## Results for films that contain cobalt: density of states near the Fermi level and work function

Calculations with PBEsol in Quantum ESPRESSO give the density of states near the Fermi level and work function of 14 films that contain cobalt. The table collects the results.

```
crystal             crystal structure                     film  DOS within 0.2 eV of the Fermi level (states/eV per atom)  work function (eV)
CoSi2(110)                   fluorite                    3.8 Å                                                      0.621               4.852
Ti2Co2NiSi4(11-20)               P3m1                    7.5 Å                                                      0.720               4.346
MnCoNi2B2(110)                   Fmm2                    5.4 Å                                                      0.731               4.586
CoNiSi2(010)                   Pmc2_1                    5.8 Å                                                      0.747               4.383
CoW3Mo(100)                         –  13 Å, Co at the surface                                                      0.780               4.962
TiAl2Co(11-20)                    R3m                    8.5 Å                                                      0.802               3.590
CoNiO2(11-20)                    R-3m                    5.6 Å                                                      0.818               4.577
CoNiMo2(101)                        –   8 Å, Ni at the surface                                                      0.889               4.960
CoCu2(001)                          –  11 Å, Cu at the surface                                                      0.895               4.753
CoNiGe2(010)                   Pmn2_1                    5.3 Å                                                      1.025               4.737
CoRhMo2(101)                        –   8 Å, Rh at the surface                                                      1.090               5.230
FeCo2Ni(100)                    I-4m2                    7.0 Å                                                      1.099               4.766
FeCo3Pd2(11-20)                     –   8 Å, Fe at the surface                                                      1.106               4.160
CoIr2Ru(010)                       Cm                    6.7 Å                                                      1.582               4.754
```

The density of states near the Fermi level spans a range from 0.621 states/eV per atom for CoSi2(110) to 1.582 states/eV per atom for CoIr2Ru(010). Here the density of states near the Fermi level does not follow the work function in any clear way. Of the crystals listed, 3 contain silicon. Their mean density of states near the Fermi level is 0.696 states/eV per atom. The mean for the remainder is 0.983 states/eV per atom. Take CoCu2(001), with a work function of 4.753 eV, and CoIr2Ru(010), with 4.754 eV. The two are close. The density of states near the Fermi level, at 0.895 states/eV per atom and 1.582 states/eV per atom, is not.